**Crystals that contain hafnium: elastic constant C12 and elastic constant C11**

The table below gives the elastic constant C12 and elastic constant C11 of 10 crystals that contain hafnium. All values were obtained from PBE+D3(BJ) calculations carried out in the unnamed plane-wave code.

| crystal | C12 (GPa) | C11 (GPa) |
|---|---|---|
| HfTeSe (P3m1) | 16 | 87.91 |
| Zr3HfP4I4 (P3m1) | 21 | 95.44 |
| Hf3Se2S4 (P-3m1) | 22 | 128.18 |
| HfSeS (P-3m1) | 23 | 126.86 |
| HfSe2 (CdI2 type) | 23 | 119.10 |
| Zr2Hf3Se10 (P-3m1) | 23 | 118.10 |
| Zr3HfSe8 (P-3m1) | 23 | 115.88 |
| ZrHf4Ti3S16 (P-3m1) | 27 | 147.49 |
| HfSnSe2S2 (P3m1) | 28 | 121.28 |
| Sr2ZrHfO6 (P4/mmm) | 128 | 283.02 |

The highest elastic constant C11 in the table is that of Sr2ZrHfO6 (283.02 GPa), and the lowest is that of HfTeSe (87.91 GPa). Broadly speaking, the elastic constant C12 follows the elastic constant C11: where one is higher, the other is usually higher.

Hf3Se2S4 and HfSe2 depart from this pattern: with 128.18 GPa against 119.10 GPa, Hf3Se2S4 has the higher elastic constant C11, yet its elastic constant C12 of 22 GPa is lower than the 23 GPa found for HfSe2. Separating the table into the 7 crystals that contain selenium and the others gives mean elastic constants C11 of 116.76 GPa and 175.32 GPa respectively.